Here are 15 crystals that contain oxygen with their band gaps. None of these numbers were measured. They come from PBEsol calculations run in SIESTA 5.4.2. A separate method, PBE, was used earlier to relax the crystal structures. The mean atomic mass is simply worked out from the chemical formula, not from the calculations.

\begin{tabular}{lrr}
\hline
crystal & band gap (eV) & mean atomic mass (u) \\
\hline
Ba2TiMnO6 (P4/mmm) & 0.0 & 47.35 \\
Sr2TaBiO6 (P4/mmm) & 0.0 & 66.12 \\
LiScMn2O4 (Pmmm) & 0.0 & 28.22 \\
Ba2ZrTiO6 (P4/mmm) & 1.7 & 50.97 \\
AlGaGeO5 (Pc) & 2.7 & 31.17 \\
ZnNiO2 (R-3m) & 0.5 & 39.02 \\
NbVO4 (P-4m2) & 0.0 & 34.64 \\
WMoO6 (Cmm2) & 1.0 & 46.97 \\
Ti2AlAgO6 (P4/mmm) & 0.0 & 32.66 \\
BaCaZr2O6 (Imm2) & 3.5 & 45.59 \\
CoO (NiAs type) & 0.0 & 37.47 \\
LaScO3 (I4/mcm) & 3.2 & 46.37 \\
HfO2 (Pbca) & 3.8 & 70.16 \\
ZrTiPb2O6 (Pmm2) & 2.3 & 64.95 \\
TiNbPb2O6 (P4/mmm) & 0.0 & 65.12 \\
\hline
\end{tabular}

In this set, the band gap does not track the mean atomic mass. The two seem unrelated. Compare ZrTiPb2O6 and TiNbPb2O6. Their mean atomic mass barely differs: 64.95 u against 65.12 u. Their band gap does: 2.3 eV against 0.0 eV. On average, the band gap is 2.5 eV for the 3 crystals that contain zirconium, and 0.9 eV for the others.